**The bulk moduli of crystals of two elements from calculation**

I calculated the bulk moduli of 9 crystals of two elements with r2SCAN+D4, using the unnamed plane-wave code, and collect the results in the table below. The mean atomic mass is given for reference and comes from the chemical formula, not from any calculation.

| crystal | mean atomic mass (u) | bulk modulus (GPa) |
|---|---|---|
| LaN (rock salt) | 76.5 | 133 |
| GeO2 (rutile) | 34.9 | 250 |
| Na2S (antifluorite) | 26.0 | 31 |
| InN (wurtzite) | 64.4 | 143 |
| IrO2 (rutile) | 74.7 | 296 |
| TiB2 (AlB2 type) | 23.2 | 263 |
| TiAs (P6_3/mmc) | 61.4 | 129 |
| Al12W (Im-3) | 39.0 | 99 |
| NiSi2 (fluorite) | 38.3 | 167 |

Across this set, the bulk modulus does not follow the mean atomic mass in any clear way. At 296 GPa, the bulk modulus of IrO2 is the highest in the table. The lowest bulk modulus, 31 GPa, belongs to Na2S.